Calculated with PET-OMAD-S in UPET, the longitudinal speed of sound, volume per atom and shear modulus of 8 crystals that contain lithium are collected in the table below.

```
crystal    structure  longitudinal speed of sound (km/s)  volume per atom (Å³)  shear modulus (GPa)
LiGaSe2        I-42d                                 3.7                  23.0                 16.4
Li2NbVO6         R-3                                 8.0                   9.8                 97.2
Li2Zn2AsP      P-4m2                                 5.4                  16.0                 47.1
LiAl2Pd      Heusler                                 5.7                  13.8                 45.4
NaLiSe        P4/nmm                                 4.4                  19.7                 20.7
LiNbO3           R-3                                 5.5                  11.0                 36.8
NaLi3S2        Pn-3m                                 5.8                  17.5                 15.3
LiIn2BiS2      I-4m2                                 3.1                  26.8                 12.1
```

Of all entries, LiIn2BiS2 reaches the largest volume per atom (26.8 Å³) and Li2NbVO6 the smallest (9.8 Å³). Crystals with a higher longitudinal speed of sound mostly have a smaller volume per atom. Compare NaLi3S2 with LiNbO3: the longitudinal speed of sound is 5.8 km/s against 5.5 km/s, while the volume per atom is 17.5 Å³ against 11.0 Å³, so NaLi3S2 has the larger volume per atom despite the higher longitudinal speed of sound.